Below are 6 point defects in crystals that contain germanium with their maximum gap near the Fermi level and maximum atomic spin moment, as calculated in VASP 6.6.1 with HSE06. The crystal structures had been relaxed with PBE before these calculations.

```
crystal   crystal structure                                      defect  max. gap near the Fermi level (eV)  max. spin moment of an atom (μB)
GeSe2                 I-42d                  Cl-doped, cell of 24 atoms                                1.19                               0.1
Ge3N4                 I-43d            N interstitial, cell of 29 atoms                                1.66                               0.4
Zr3Ge3N8                 R3                   C-doped, cell of 28 atoms                                2.06                               0.4
GeO2                   Pa-3                Ge vacancy, cell of 23 atoms                                1.15                               0.4
Si3Ge3N8                 C2  Si vacancy (site 1 of 2), cell of 27 atoms                                1.73                               0.5
Zr3GeO8               I-42m  Zr vacancy (8-fold site), cell of 23 atoms                                3.86                               0.6
```

The Zr vacancy in Zr3GeO8 comes out with the largest maximum gap near the Fermi level, at 3.86 eV, while the Ge vacancy in GeO2 has the smallest maximum gap near the Fermi level, at 1.15 eV. There is a rough trend that the maximum gap near the Fermi level is larger where the maximum atomic spin moment is larger. The Ge vacancy in GeO2 and Cl-doped GeSe2 go the other way. Although the maximum atomic spin moment of the Ge vacancy in GeO2 (0.4 μB) is larger than that of Cl-doped GeSe2 (0.1 μB), the maximum gap near the Fermi level of the Ge vacancy in GeO2 (1.15 eV) is smaller than that of Cl-doped GeSe2 (1.19 eV).